Calculated net spin moment per atom, density of states near the Fermi level and degree of spin polarisation near the Fermi level of crystals of space group P-3m1

We calculated the net spin moment per atom, density of states near the Fermi level and degree of spin polarisation near the Fermi level of 6 crystals of space group P-3m1 with PW91 in VASP and list the results below. Before these calculations, the geometries were relaxed with PBE.

```
crystal    net moment per atom (μB)  DOS within 0.2 eV of the Fermi level (states/eV per atom)  degree of spin polarisation (%)
Hf4Cr2CN                       0.57                                                      0.638                                0
VMnP2                          0.38                                                      0.770                                1
Ti4Cr2CN                       0.52                                                      0.695                                2
NbMnP2                         0.46                                                      0.603                               10
TaMnP2                         0.48                                                      0.554                               12
Ba2MnCrO6                      0.36                                                      0.479                               78
```

No crystal in the table exceeds Ba2MnCrO6 in degree of spin polarisation near the Fermi level, at 78 %, and none falls below Hf4Cr2CN, at 0 %. Ordered by density of states near the Fermi level, the crystals fall roughly into the reverse order of degree of spin polarisation near the Fermi level. VMnP2 is an exception: its density of states near the Fermi level is higher than that of Hf4Cr2CN (0.770 states/eV per atom against 0.638 states/eV per atom), yet its degree of spin polarisation near the Fermi level is higher (1 % against 0 %). Replacing one element by its heavier group neighbours raises the degree of spin polarisation near the Fermi level at every step: VMnP2 1 %, NbMnP2 10 %, TaMnP2 12 %.